The table lists the formation energy and net spin moment per atom of 9 crystals that contain manganese, calculated with PBEsol in VASP. The mean atomic mass is not a result of the calculations but follows from the formula.

| crystal | structure | formation energy (eV/atom) | net moment per atom (μB) | mean atomic mass (u) |
|---|---|---|---|---|
| Mn2FePt | F-43m | 0.0745 | 1.91 | 90 |
| MnCoNiPd | Pmmm | 0.0145 | 1.38 | 70 |
| MnFeNi5Ir | Pmm2 | −0.0658 | 1.06 | 75 |
| MnSbSe2I | C2/m | −0.3740 | 1.00 | 92 |
| MnFeNi9Pt | P4mm | −0.0702 | 0.98 | 70 |
| Mn2CoNiP2 | P2_1/m | −0.6818 | 0.84 | 48 |
| Sr3Mn2Br2O5 | I4/mmm | −2.3432 | 0.67 | 51 |
| Sr2ScMnO5F | Pmmm | −2.9045 | 0.30 | 37 |
| TaMnFe | Amm2 | −0.2802 | 0.02 | 97 |

Mn2FePt has the largest net spin moment per atom in the table, 1.91 μB, and TaMnFe the smallest, 0.02 μB. A higher formation energy tends to go with a larger net spin moment per atom. TaMnFe and Mn2CoNiP2 go against this tendency: TaMnFe has the higher formation energy (−0.2802 eV/atom against −0.6818 eV/atom), yet its net spin moment per atom is smaller (0.02 μB against 0.84 μB).